Here are 7 point defects in crystals that contain zinc with their change in volume per atom, maximum gap near the Fermi level and distance to the site's neighbours. These values come from PBEsol calculations run in VASP.

| crystal | crystal structure | defect | change in volume (%) | max. gap near the Fermi level (eV) | mean distance to neighbours (Å) |
|---|---|---|---|---|---|
| ZnSiN2 | P3m1 | 11.1% In, −0.75% biaxial strain in the (0001) plane | 1.1 | 0.9 | 2.14 |
| MgZn2CdS4 | P3m1 | 25% P | -0.7 | 0.5 | 2.48 |
| Mg4ZnO5 | C2/m | 6.67% F | 2.9 | 2.9 | 2.24 |
| ZnSe | wurtzite | 5.56% Cu, +2% biaxial strain in the (0001) plane | -0.3 | 1.0 | 2.41 |
| Zn3CdTeSe3 | Cm | 16.7% Sb | 3.8 | 0.4 | 2.86 |
| ZnSnSe2 | Pm | Al-doped, cell of 32 atoms | -0.3 | 0.4 | 3.13 |
| ZnO | P4_2/mnm | Al-doped, cell of 32 atoms | -0.2 | 0.8 | 1.80 |

In this table I can't see any clear relation between change in volume per atom and distance to the site's neighbours. The change in volume per atom ranges from -0.7 % for MgZn2CdS4 with 25% P up to 3.8 % for Zn3CdTeSe3 with 16.7% Sb.